For 7 crystals of space group P4/m, I calculated the minimum optical phonon frequency, lattice parameter a and formation energy with PBE in the unnamed code, and the results are in the table below. As for the mean atomic mass, that is taken from the formula rather than calculated.

| crystal | min. optical phonon at Γ (cm⁻¹) | mean atomic mass (u) | a (Å) | formation energy (eV/atom) |
|---|---|---|---|---|
| Na2TaNbO6 | −151.7 | 42 | 5.5418 | −2.5661 |
| Li2TaNbO6 | −212.9 | 38 | 5.4198 | −2.5422 |
| TaNbAg2O6 | −165.0 | 59 | 5.5887 | −1.9016 |
| La4InGe4Sn | 56.0 | 108 | 7.7403 | −0.7874 |
| La4InSi4Sn | 65.0 | 90 | 7.5739 | −0.6938 |
| Al5CoNi4 | 118.7 | 43 | 6.4675 | −0.6374 |
| Zn4GaNi5 | 71.6 | 62 | 6.6248 | −0.2701 |

Zn4GaNi5 has the highest formation energy in the table, at −0.2701 eV/atom, and Na2TaNbO6 the lowest, at −2.5661 eV/atom. Crystals with a higher minimum optical phonon frequency mostly have a higher formation energy as well, though not in every case. Na2TaNbO6 and Li2TaNbO6 go the other way. The minimum optical phonon frequency is −151.7 cm⁻¹ for Na2TaNbO6 and −212.9 cm⁻¹ for Li2TaNbO6, so higher for Na2TaNbO6, but the formation energy of Na2TaNbO6 is lower, −2.5661 eV/atom against −2.5422 eV/atom. On average, the formation energy is −2.3366 eV/atom for the 3 crystals that contain niobium and −0.5972 eV/atom for the others. If a phonon frequency in the table is negative, read it as imaginary. That means the structure isn't stable in the form shown.